For 9 crystals of space group R-3m I computed the minimum optical phonon frequency, mean nearest-neighbour distance and elastic constant C44 with PET-OMAD-S in UPET. The table gives the results.

```
crystal,min. optical phonon at Γ (cm⁻¹),mean nearest-neighbour distance (Å),C44 (GPa)
Hf5Al2C3,44.8,2.393,96.86
Sc2GaIn2N5,77.4,2.235,77.73
Ge2B13,-186.1,1.799,73.13
TaCu,107.3,2.760,66.39
NaTaN2,-79.5,2.200,50.74
NaScO2,162.9,2.199,47.92
ScAlBi2,73.9,2.942,37.57
Lu4Ag2AuIr,50.0,2.930,31.98
Mg4TlSb,58.4,2.847,27.34
```

NaScO2 has the highest minimum optical phonon frequency in the table (162.9 cm⁻¹), and Ge2B13 has the lowest minimum optical phonon frequency (−186.1 cm⁻¹). There is no clear pattern connecting the minimum optical phonon frequency with the mean nearest-neighbour distance in these data. With a mean nearest-neighbour distance of 2.200 Å for NaTaN2 and 2.199 Å for NaScO2, the two are close, yet the minimum optical phonon frequency differs clearly: −79.5 cm⁻¹ against 162.9 cm⁻¹.

A reminder on reading the table: I write imaginary phonon frequencies with a minus sign, and a structure with any of them is not stable in this form.